**Calculated density of states near the Fermi level, density and Fermi velocity for elemental crystals**

For 11 elemental crystals, the density of states near the Fermi level, density and Fermi velocity given here were computed with TM, using VASP 6.6.1.

```
crystal,DOS within 0.2 eV of the Fermi level (states/eV per atom),density (g/cm³),mean Fermi velocity (×10⁵ m/s)
Cu (fcc),0.3,9.36,10.848
Cu (R-3m),0.3,9.34,10.134
In (I4/mmm),0.4,7.64,16.222
W (bcc),0.4,19.23,8.007
In (hcp),0.5,7.61,14.072
Mo (Fddd),0.7,10.04,4.956
Ir (fcc),0.9,22.66,7.979
Ir (R-3m),1.1,22.60,5.369
Rh (fcc),1.3,12.45,6.058
V (Fddd),1.4,6.28,3.720
Nb (hcp),1.4,8.43,4.726
```

At 16.222 ×10⁵ m/s, the Fermi velocity of In (I4/mmm) is the highest listed, whereas that of V, at 3.720 ×10⁵ m/s, is the lowest. On the whole, the density of states near the Fermi level runs against the Fermi velocity. Where the Fermi velocity is higher, the density of states near the Fermi level is usually lower. Not every pair follows it, however. For In (I4/mmm) the Fermi velocity is 16.222 ×10⁵ m/s and for Cu (fcc) it is 10.848 ×10⁵ m/s, so In (I4/mmm) has the higher Fermi velocity, but its density of states near the Fermi level of 0.4 states/eV per atom is higher than the 0.3 states/eV per atom found for Cu (fcc). Another departure from the trend appears with In (hcp) and Cu (R-3m). Although the Fermi velocity of In (hcp) is higher (14.072 ×10⁵ m/s compared with 10.134 ×10⁵ m/s for Cu (R-3m)), its density of states near the Fermi level (0.5 states/eV per atom) is higher than that of Cu (R-3m) (0.3 states/eV per atom). The crystals W and Ir (fcc) have nearly the same Fermi velocity, 8.007 ×10⁵ m/s and 7.979 ×10⁵ m/s, but their density of states near the Fermi level differs clearly, at 0.4 states/eV per atom and 0.9 states/eV per atom.